The gap between filled and empty levels and maximum atomic spin moment of point defects in crystals that contain magnesium

Calculations with r2SCAN in Quantum ESPRESSO 7.5 provided the gap between filled and empty levels and maximum atomic spin moment of 6 point defects in crystals that contain magnesium, which are listed in the table below. Before these calculations, all structures were relaxed with PBEsol.

| crystal | crystal structure | defect | gap between filled and empty levels (eV) | max. spin moment of an atom (μB) |
|---|---|---|---|---|
| MgF2 | Pa-3 | 25% Cu | 1.1 | 0.79 |
| Mg4TiSiO8 | P3m1 | 12.5% F | 0.0 | 0.65 |
| MgZnO2 | P2 | Cu-doped, cell of 32 atoms | 0.0 | 0.60 |
| Mg2SiO4 | P-3m1 | 12.5% N | 1.6 | 0.54 |
| MgSiO3 | C2/c | 8.33% N | 2.2 | 0.54 |
| MgZn3O4 | Pmm2 | Mg vacancy, −1% biaxial strain in the (001) plane, cell of 31 atoms | 0.0 | 0.29 |

Knowing the gap between filled and empty levels of a crystal in this table gives no clear indication of its maximum atomic spin moment. The 3 crystals that contain silicon have a mean gap between filled and empty levels of 1.3 eV, while the others average 0.4 eV.